Table of formation energy, density and mean nearest-neighbour distance for crystals that contain aluminium

For 18 crystals that contain aluminium, the formation energy, density and mean nearest-neighbour distance were calculated with PBE, using VASP, and the results are collected in the table. The column of mean atomic mass comes from the formula, not from the calculations.

| crystal | formation energy (eV/atom) | mean atomic mass (u) | density (g/cm³) | mean nearest-neighbour distance (Å) |
|---|---|---|---|---|
| Al7Cu3Ir2Ru2 (P4mm) | -0.57 | 69.01 | 8.48 | 2.5718 |
| Al3Pd4Sn (R3) | -0.76 | 78.17 | 8.21 | 2.6046 |
| Hf2NbAl3C6 (C2) | -0.11 | 50.24 | 7.49 | 2.1988 |
| Al3In3Co2Cu2 (Pm) | -0.15 | 67.04 | 6.73 | 2.5120 |
| AlGaIn6N8 (Pm) | -0.11 | 56.11 | 6.32 | 2.0720 |
| AlIn3 (Cu3Au type) | 0.13 | 92.86 | 6.15 | 3.2853 |
| AlIn5As6 (Immm) | 0.09 | 87.55 | 5.92 | 2.8688 |
| Al8Ni2PtRu (C2) | -0.51 | 52.45 | 5.71 | 2.5325 |
| Al2NiCu (P4mm) | -0.33 | 44.05 | 5.55 | 2.4829 |
| AlIn5As6 (P3m1) | -0.27 | 87.55 | 5.09 | 2.6253 |
| AlIn2SbAs2 (Cm) | -0.24 | 88.04 | 4.96 | 2.5941 |
| Al5In3N8 (Cm) | -0.79 | 36.96 | 4.93 | 1.9509 |
| Al2Ga3As3N2 (Imm2) | -0.32 | 51.59 | 4.77 | 2.1172 |
| AlIn3SbP3 (Pmm2) | -0.24 | 73.27 | 4.47 | 2.5200 |
| Al4AsPTe3 (P-6m2) | 0.10 | 66.29 | 4.11 | 2.6257 |
| YAl3N4 (Cm) | -1.25 | 28.23 | 3.77 | 1.9432 |
| YSc2Al2P5 (R3m) | -0.99 | 38.77 | 3.47 | 2.6056 |
| Al2GaF9 (P-3m1) | -3.21 | 24.56 | 3.21 | 1.8291 |

The mean nearest-neighbour distance spans from 1.8291 Å for Al2GaF9 to 3.2853 Å for AlIn3. As a rule, where the mean nearest-neighbour distance is larger, the mean atomic mass is higher too. The mean nearest-neighbour distance of YSc2Al2P5 is larger than that of Al3In3Co2Cu2, 2.6056 Å compared with 2.5120 Å, and still its mean atomic mass is lower: 38.77 u for YSc2Al2P5, 67.04 u for Al3In3Co2Cu2. With a mean nearest-neighbour distance of 2.6046 Å for Al3Pd4Sn and 2.6056 Å for YSc2Al2P5, the two crystals are almost alike in this respect, yet their mean atomic mass differs markedly, 78.17 u compared with 38.77 u.